With GFN1-xTB in tblite, we calculate the band gap, shear modulus and maximum zone-centre phonon frequency without LO shift of 9 crystals of space group Imm2 and list them below.

| crystal | band gap (eV) | shear modulus (GPa) | max. phonon at Γ, no LO shift (cm⁻¹) |
|---|---|---|---|
| Ge9Pb | 0.0 | 28.7 | 224.1 |
| Si8GeC | 0.2 | 51.0 | 492.4 |
| Si4GeSnC4 | 0.0 | 93.5 | 765.7 |
| Si4SnC5 | 1.8 | 121.1 | 871.1 |
| B5As3N2 | 1.3 | 150.2 | 883.1 |
| B3P2N | 2.1 | 169.3 | 914.0 |
| B5P3N2 | 2.1 | 181.7 | 919.9 |
| B5As2N3 | 1.4 | 194.2 | 987.0 |
| B3PN2 | 3.2 | 230.3 | 982.1 |

The maximum zone-centre phonon frequency without LO shift ranges from 224.1 cm⁻¹ for Ge9Pb to 987.0 cm⁻¹ for B5As2N3. Crystals with a higher shear modulus mostly have a higher maximum zone-centre phonon frequency without LO shift as well. B3PN2 and B5As2N3 break the tendency. The shear modulus is higher for B3PN2 (230.3 GPa, against 194.2 GPa), while the maximum zone-centre phonon frequency without LO shift is lower for B3PN2 (982.1 cm⁻¹, against 987.0 cm⁻¹). The 3 crystals that contain germanium have a mean maximum zone-centre phonon frequency without LO shift of 494.1 cm⁻¹, while the others average 926.2 cm⁻¹.